**Values of change in volume per atom, maximum gap near the Fermi level and distance to the site's neighbours in a set of point defects in crystals that contain cadmium**

Below are PBEsol values of change in volume per atom, maximum gap near the Fermi level and distance to the site's neighbours for 8 point defects in crystals that contain cadmium, all calculated with VASP 6.6.1.

| crystal | crystal structure | defect | change in volume (%) | max. gap near the Fermi level (eV) | mean distance to neighbours (Å) |
|---|---|---|---|---|---|
| Cd2SeS | P3m1 | 11.1% I | 2.438 | 0.671 | 2.98 |
| MgIn4CdO8 | F-43m | 6.25% F | 1.960 | 1.095 | 2.37 |
| ZnCd3SeS3 | Ima2 | Au-doped, cell of 32 atoms | 0.636 | 0.568 | 2.48 |
| Mg2Cd4TeSe5 | P3m1 | Al-doped, cell of 48 atoms | 0.048 | 0.352 | 2.53 |
| CdTe | R3m | 12.5% Cl, +1% biaxial strain in the (111) plane | −0.230 | 0.230 | 2.80 |
| Cd4Se3S | P-43m | Al-doped, cell of 32 atoms | −0.297 | 0.601 | 2.40 |
| MgCd5Se4S2 | P3m1 | 6.67% Ga | −0.325 | 0.628 | 2.52 |
| MgCd4Te5 | I-4m2 | 10% Sb | −0.372 | 0.722 | 2.77 |

Compared across the table, change in volume per atom and maximum gap near the Fermi level follow no evident pattern. For the 3 crystals that contain tellurium, the mean change in volume per atom comes to −0.185 %. The other crystals average 0.882 %. Cd2SeS with 11.1% I has the largest change in volume per atom (2.438 %) and MgCd4Te5 with 10% Sb the smallest change in volume per atom (−0.372 %).